**Nitrogen-doped crystals: gap between filled and empty levels, distance to the site's neighbours, substitution energy and change in volume per atom**

Each row is one of 13 nitrogen-doped crystals, and the columns give its gap between filled and empty levels, distance to the site's neighbours, substitution energy and change in volume per atom as calculated with PBEsol using VASP 6.6.1.

| crystal | crystal structure | defect | gap between filled and empty levels (eV) | mean distance to neighbours (Å) | substitution energy (eV) | change in volume (%) |
|---|---|---|---|---|---|---|
| GaAs | zinc blende | N-doped, cell of 32 atoms | 0.050 | 2.04 | 0.758 | -4.005 |
| SiC5 | P3m1 | N-doped, +0.75% biaxial strain in the (0001) plane, cell of 54 atoms | 0.000 | 1.78 | 2.025 | -0.098 |
| Cu7AgO4 | P2/m | N-doped, cell of 24 atoms | 0.000 | 1.80 | 2.341 | -0.352 |
| Cu2O | P4_2/nnm | N-doped, +0.8% biaxial strain in the (001) plane, cell of 24 atoms | 0.000 | 1.79 | 2.352 | -0.431 |
| C | I4_1/amd | N-doped, −1% biaxial strain in the (001) plane, cell of 32 atoms | 0.000 | 1.57 | 4.085 | 0.415 |
| SiO2 | rutile | N-doped, cell of 24 atoms | 0.556 | 1.80 | 4.623 | 0.863 |
| TiSi3O8 | Immm | N-doped, cell of 36 atoms | 0.660 | 1.86 | 4.848 | 0.687 |
| Ga3InCd2O8 | R-3m | N-doped, cell of 28 atoms | 0.000 | 2.08 | 4.869 | 0.307 |
| Al2O3 | C2/m | N-doped, cell of 30 atoms | 1.358 | 1.85 | 5.116 | 0.911 |
| ScTaO4 | I-4m2 | N-doped, cell of 30 atoms | 0.514 | 2.11 | 5.159 | 0.529 |
| Zr2HfGeO8 | I-4 | N-doped, cell of 24 atoms | 0.975 | 2.15 | 5.317 | 1.424 |
| La2O3 | P6/mmm | N-doped, +2% biaxial strain in the (0001) plane, cell of 30 atoms | 0.319 | 2.52 | 5.405 | 0.422 |
| KLaTi2O6 | P4/mmm | N-doped, cell of 40 atoms | 0.000 | 1.92 | 5.420 | 0.562 |

- Where the gap between filled and empty levels is larger, the change in volume per atom is usually larger too.
- N-doped C and N-doped GaAs break the rule: N-doped GaAs has a larger gap between filled and empty levels (0.050 eV against 0.000 eV) and still a smaller change in volume per atom (-4.005 % against 0.415 %).
- Averaged over the 10 crystals that contain oxygen, the gap between filled and empty levels is 0.438 eV. The remaining crystals average 0.017 eV.

The defect energies are for neutral defects, with atoms exchanged with the pure elements.